This section reports elastic constant C11, lattice parameter a and Young's modulus of 11 crystals of space group Pm-3n, computed with SevenNet-0 in SevenNet.

```json
[
  {"crystal": "V3Ni", "C11 (GPa)": 212.1, "a (Å)": 4.68, "Young's modulus (GPa)": 115.77},
  {"crystal": "ReMo3", "C11 (GPa)": 467.0, "a (Å)": 5.02, "Young's modulus (GPa)": 214.33},
  {"crystal": "Nb3Co", "C11 (GPa)": 287.4, "a (Å)": 5.08, "Young's modulus (GPa)": 137.18},
  {"crystal": "Nb3Ni", "C11 (GPa)": 257.6, "a (Å)": 5.11, "Young's modulus (GPa)": 113.96},
  {"crystal": "Ta3Au", "C11 (GPa)": 285.5, "a (Å)": 5.25, "Young's modulus (GPa)": 114.57},
  {"crystal": "Ta3Sb", "C11 (GPa)": 327.4, "a (Å)": 5.30, "Young's modulus (GPa)": 210.59},
  {"crystal": "Nb3Hg", "C11 (GPa)": 260.0, "a (Å)": 5.31, "Young's modulus (GPa)": 120.22},
  {"crystal": "Nb3Sb", "C11 (GPa)": 297.3, "a (Å)": 5.31, "Young's modulus (GPa)": 189.01},
  {"crystal": "Nb3Bi", "C11 (GPa)": 196.3, "a (Å)": 5.40, "Young's modulus (GPa)": 80.65},
  {"crystal": "MgZr3", "C11 (GPa)": 116.8, "a (Å)": 5.66, "Young's modulus (GPa)": 44.02},
  {"crystal": "ZnPd3O4", "C11 (GPa)": 217.9, "a (Å)": 5.76, "Young's modulus (GPa)": 46.69}
]
```

At the upper end of the elastic constant C11 range is ReMo3 with 467.0 GPa. At the lower end is MgZr3 with 116.8 GPa. In general, the elastic constant C11 is higher where the Young's modulus is higher. The relation is a tendency, not a rule. A counterexample is V3Ni against Nb3Ni: its Young's modulus is higher (115.77 GPa against 113.96 GPa), but its elastic constant C11 of 212.1 GPa is lower than the 257.6 GPa of Nb3Ni.